# Films that contain silver: electron affinity, minimum direct gap and surface energy

Values of electron affinity, minimum direct gap and surface energy for 14 films that contain silver are given below. They were calculated with GPAW at the r2SCAN level.

```
crystal         crystal structure    film  electron affinity (eV)  minimum direct gap (eV)  surface energy (J/m²)
Zn2AgBO4(100)               I-42m  11.8 Å                     5.6                      1.1                  1.496
AgReO4(001)                I4_1/a  11.3 Å                     5.1                      2.4                  0.282
InAgSe2(11-20)               P3m1   8.6 Å                     4.6                      1.1                  0.166
Ag2O(111)                   Pn-3m  10.9 Å                     4.5                      0.6                  0.647
LiAgCl2(10-10)               R-3m   6.4 Å                     4.4                      1.7                  0.353
CuAgS(010)                   Cmcm  13.4 Å                     4.4                      0.9                  0.448
AgCl(001)               rock salt  16.3 Å                     4.2                      2.7                  0.223
AgGaS2(110)                 I-42d  12.0 Å                     4.2                      2.1                  0.459
Ag2S(010)                    Cmcm   6.9 Å                     4.0                      2.1                  0.254
Ag3PSe4(100)               Pmn2_1   7.8 Å                     3.9                      1.8                  0.255
Ag3PS4(100)                Pmn2_1  15.1 Å                     3.8                      2.0                  0.316
BaAgAs(11-20)            P6_3/mmc   6.8 Å                     3.5                      0.2                  0.825
CaAgAs(11-20)            P6_3/mmc   4.4 Å                     3.4                      0.7                  0.842
KAgBr2(10-10)               P-3m1   3.7 Å                     2.7                      3.0                  0.177
```

- Crystals with a higher surface energy mostly have a smaller minimum direct gap.
- The tendency does not hold for AgReO4(001) and InAgSe2(11-20). Here AgReO4(001) has the higher surface energy, 0.282 J/m² against 0.166 J/m², but a larger minimum direct gap, 2.4 eV against 1.1 eV.
- Another case is Zn2AgBO4(100) compared with Ag2O(111). Zn2AgBO4(100) has the higher surface energy of the two, 1.496 J/m², while Ag2O(111) has 0.647 J/m². However, the minimum direct gap of Zn2AgBO4(100) is 1.1 eV, which is larger than the value for Ag2O(111), 0.6 eV.
- Zn2AgBO4(100) has the highest surface energy in the table, at 1.496 J/m². InAgSe2(11-20) has the lowest, at 0.166 J/m².
- Splitting the table, the 3 crystals that contain oxygen average 0.808 J/m² in surface energy. The others average 0.393 J/m².